## Results for crystals that contain sodium: band gaps

Calculations with PBE in Elk 10.4.9 gave the band gaps of the 7 crystals that contain sodium listed here. Mean atomic masses were taken from the formulas and did not come from the calculations.

```
crystal	structure	mean atomic mass (u)	band gap (eV)
Na2O	Pn-3m	20.7	0.650
NaLiCl2	P4/mmm	25.2	5.391
NaCl	CsCl type	29.2	3.977
NaGaO2	P4/mmm	31.2	0.000
CsNaF2	R-3m	48.5	5.495
NaBiCl2F2	P4mm	56.8	2.748
NaBi	P4/mmm	116.0	0.000
```

No clear relation between mean atomic mass and band gap was seen in this table. The mean band gap was 4.039 eV for the 3 crystals that contain chlorine, and 1.536 eV for the rest.